Below are 15 crystals that contain fluorine. Their density and volume per atom were computed at the MACE-MPA-0 level with MACE 0.3.16.

| crystal | density (g/cm³) | volume per atom (Å³) |
|---|---|---|
| CrGaF5 (Immm) | 3.783 | 13.59 |
| La2Lu2N3F3 (Pm) | 7.492 | 16.11 |
| CoF3 (ReO3 type) | 3.325 | 14.47 |
| CsMgF3 (cubic perovskite) | 4.659 | 15.27 |
| TlF3 (R-3c) | 6.194 | 17.52 |
| NiHgF3 (cubic perovskite) | 7.783 | 13.50 |
| PdPbF4 (I4/mcm) | 6.529 | 16.52 |
| CsAgF3 (I4/mcm) | 5.322 | 18.58 |
| TiF2 (fluorite) | 4.054 | 11.72 |
| Cs2HgMoF6 (Fm-3m) | 4.354 | 25.80 |
| Cs3CuF5 (P4/mbm) | 4.321 | 23.79 |
| Cs2TlFeF6 (Fm-3m) | 5.128 | 20.73 |
| Ca2Mg2OF6 (Pmmn) | 2.998 | 13.03 |
| LiAgF2 (R-3m) | 5.008 | 12.67 |
| ScF3 (ReO3 type) | 2.498 | 16.94 |

The highest density in the table belongs to NiHgF3, at 7.783 g/cm³. The lowest belongs to ScF3, at 2.498 g/cm³. Now we compare the density with the volume per atom. In this table, no clear relation between them can be seen. The density follows from two numbers. One is the mean atomic mass in u. The other is the volume per atom in Å³. Their ratio, times 1.6605, gives the density in g/cm³.

We should keep one limit in mind. The calculations say nothing about whether each crystal can be made. Some are purely theoretical.